**Minimum optical phonon frequency, mean nearest-neighbour distance and maximum zone-centre phonon frequency without LO shift of crystals that contain zinc from calculation**

We calculated the minimum optical phonon frequency, mean nearest-neighbour distance and maximum zone-centre phonon frequency without LO shift of 10 crystals that contain zinc with r2SCAN+rVV10 as implemented in the unnamed code, and the table that follows reports the values obtained.

```
crystal    structure  min. optical phonon at Γ (cm⁻¹)  mean nearest-neighbour distance (Å)  max. phonon at Γ, no LO shift (cm⁻¹)
CdZnS2          P3m1                            51.61                                2.377                                 332.1
ZnIn2S4       P6_3mc                            19.40                                2.438                                 384.8
ZnPb3O4         I4mm                            66.56                                2.115                                 548.6
ZnCdO2          P3m1                            62.01                                2.009                                 557.9
ZnSn3O4         I4mm                            90.59                                2.075                                 588.3
ZnO           P4/nmm                          −208.96                                1.988                                 591.6
ScZnInO4         R3m                            82.13                                2.024                                 639.7
MgZnSn2O6         R3                           133.01                                2.028                                 642.3
MgHf2ZnO6         R3                           119.39                                2.028                                 677.3
ZnSeO4        I4_1/a                            65.04                                1.711                                 840.8
```

A general tendency emerges from the data, in that a smaller mean nearest-neighbour distance is usually found in crystals with a higher maximum zone-centre phonon frequency without LO shift. One pair that departs from this trend is MgHf2ZnO6 and ZnO. Although the maximum zone-centre phonon frequency without LO shift of MgHf2ZnO6 is higher (677.3 cm⁻¹ compared with 591.6 cm⁻¹), its mean nearest-neighbour distance of 2.028 Å is larger than the 1.988 Å found for ZnO. Within the table, ZnIn2S4 has the largest mean nearest-neighbour distance, at 2.438 Å, while ZnSeO4 has the smallest, at 1.711 Å.

The phonon frequencies are listed in the table below, and any negative value in it is to be read as an imaginary frequency. An imaginary frequency indicates that the structure, as computed, is not stable in this form.